Computed values of lattice parameter a and density of states near the Fermi level for crystals of space group P4/mmm that contain copper

For each of 6 crystals of space group P4/mmm that contain copper, we calculated the lattice parameter a and density of states near the Fermi level with PBE, using ABINIT, and the results are collected in the table below.

\begin{tabular}{lrr}
\hline
crystal & a (Å) & DOS within 0.2 eV of the Fermi level (states/eV per atom) \\
\hline
LiCuH2 & 2.71 & 0.1 \\
TaCu2Ir & 3.75 & 0.9 \\
CuSn & 3.19 & 0.4 \\
GaCu & 2.74 & 0.3 \\
InCu & 3.10 & 0.4 \\
AlCu & 2.91 & 0.3 \\
\hline
\end{tabular}

The lattice parameter a follows the density of states near the Fermi level fairly well here. In most pairs of crystals, the one with the higher density of states near the Fermi level also has the larger lattice parameter a. TaCu2Ir stands out with the largest lattice parameter a in the table (3.75 Å), while the smallest lattice parameter a belongs to LiCuH2 (2.71 Å). Compare AlCu 2.91 Å, GaCu 2.74 Å, InCu 3.10 Å. These crystals differ in one element only, taken from successive periods of the same group, yet the lattice parameter a does not move steadily one way.